Computed density of states near the Fermi level, density and lattice parameter a of selected crystals of space group P-6m2 that contain nitrogen

The following table summarises density of states near the Fermi level, density and lattice parameter a for 7 crystals of space group P-6m2 that contain nitrogen. The values were computed in SIESTA at the LDA level. Unlike the other values, the mean atomic mass was not calculated but taken from the formula.

| crystal | DOS within 0.2 eV of the Fermi level (states/eV per atom) | density (g/cm³) | a (Å) | mean atomic mass (u) |
|---|---|---|---|---|
| GaBSbN | 0.06 | 4.756 | 3.482 | 54.1 |
| Zr2CN | 0.22 | 7.133 | 3.200 | 52.1 |
| ZrTiN2 | 0.27 | 6.654 | 3.032 | 41.8 |
| ZrNbN2 | 0.37 | 8.049 | 3.030 | 53.0 |
| TaNb3N4 | 0.19 | 10.355 | 2.944 | 64.5 |
| Ta2MoN3 | 0.38 | 13.501 | 2.894 | 83.3 |
| VMoN2 | 0.51 | 8.043 | 2.771 | 43.7 |

The largest lattice parameter a in the table is found for GaBSbN (3.482 Å), the smallest for VMoN2 (2.771 Å). The lattice parameter a and the density of states near the Fermi level tend to move in opposite directions, a larger lattice parameter a usually being accompanied by a lower density of states near the Fermi level. The tendency does not hold for ZrTiN2 compared with TaNb3N4. With lattice parameter a values of 3.032 Å and 2.944 Å, their densities of states near the Fermi level are 0.27 states/eV per atom and 0.19 states/eV per atom, so the density of states near the Fermi level of ZrTiN2 is higher.